## Mean nearest-neighbour distance and electron affinity across a set of sheets that contain copper

The table covers 7 sheets that contain copper. For each one it lists the mean nearest-neighbour distance and electron affinity, as calculated in GPAW 26.7.0 with PBE.

```
crystal  mean nearest-neighbour distance (Å)  electron affinity (eV)
InCuTe2                                2.811                   4.033
AlCuI4                                 2.781                   4.215
CuAgI2                                 2.719                   3.408
CuI                                    2.684                   2.725
InCuSe2                                2.635                   4.246
LiCuBr2                                2.521                   3.163
CuInS2                                 2.514                   4.556
```

The largest electron affinity in the table belongs to CuInS2, at 4.556 eV, and the smallest to CuI, at 2.725 eV. The electron affinity and the mean nearest-neighbour distance of these crystals do not follow each other in any clear way. It helps to group the crystals. Those that contain indium, 3 in all, have a mean electron affinity of 4.278 eV, while the others come to 3.378 eV.